### A table of mean nearest-neighbour distance, formation energy and density for crystals that contain cobalt

The table gives calculated mean nearest-neighbour distance, formation energy and density for 13 crystals that contain cobalt. The calculations were done in VASP at the PBE level. Only the mean atomic mass is not a calculated result here. It follows from the formula alone.

<table>
<tr><th>crystal</th><th>structure</th><th>mean nearest-neighbour distance (Å)</th><th>mean atomic mass (u)</th><th>formation energy (eV/atom)</th><th>density (g/cm³)</th></tr>
<tr><td>CoAuSi2</td><td>Pmn2_1</td><td>2.35</td><td>78.02</td><td>−0.13</td><td>9.1</td></tr>
<tr><td>HfCo2PtSi4</td><td>Pm</td><td>2.37</td><td>75.47</td><td>−0.45</td><td>9.0</td></tr>
<tr><td>MnCo9PdPt</td><td>P3m1</td><td>2.54</td><td>73.90</td><td>0.04</td><td>10.3</td></tr>
<tr><td>Co10NiIr</td><td>P3m1</td><td>2.47</td><td>70.02</td><td>0.04</td><td>10.2</td></tr>
<tr><td>Co2Sb2SO</td><td>Pm</td><td>2.22</td><td>68.24</td><td>−0.34</td><td>7.1</td></tr>
<tr><td>CoNi2PtSi4</td><td>Pm</td><td>2.31</td><td>60.47</td><td>−0.56</td><td>7.8</td></tr>
<tr><td>V6CoNi</td><td>Pm-3</td><td>2.39</td><td>52.91</td><td>−0.18</td><td>7.0</td></tr>
<tr><td>Ti3CoNi2Si2Ge</td><td>Pm</td><td>2.43</td><td>49.86</td><td>−0.74</td><td>6.2</td></tr>
<tr><td>CoPdRu2Si8</td><td>R-3m</td><td>2.39</td><td>49.35</td><td>−0.31</td><td>5.5</td></tr>
<tr><td>CoRuSi4</td><td>R-3m</td><td>2.32</td><td>45.39</td><td>−0.36</td><td>5.4</td></tr>
<tr><td>Co3NiSi8</td><td>Pm-3m</td><td>2.32</td><td>38.35</td><td>−0.46</td><td>4.9</td></tr>
<tr><td>Co3Ni2Si10</td><td>R-3m</td><td>2.30</td><td>38.34</td><td>−0.44</td><td>4.9</td></tr>
<tr><td>Cr3Co2O5</td><td>R-3m</td><td>2.10</td><td>35.38</td><td>−0.98</td><td>5.9</td></tr>
</table>

When we compare the mean atomic mass with the density, we see that a higher mean atomic mass usually comes with a higher density. This does not hold for CoAuSi2 and MnCo9PdPt, though: the mean atomic mass of CoAuSi2 is higher (78.02 u compared with 73.90 u), yet its density is lower than that of MnCo9PdPt (9.1 g/cm³ compared with 10.3 g/cm³). Even though the atoms of CoAuSi2 are heavier, CoAuSi2 is less dense than MnCo9PdPt. This is because each atom takes up more room, 14.30 Å³ against 11.95 Å³, and density is mean atomic mass divided by volume per atom. For the 3 crystals in the table that contain platinum, the mean density comes to 9.0 g/cm³. For all the others it is 6.6 g/cm³. PBE usually gives volumes slightly larger than measured, so the densities come out slightly too low. Whether all of these crystals can be made is not something these calculations answer, and a few exist only on paper.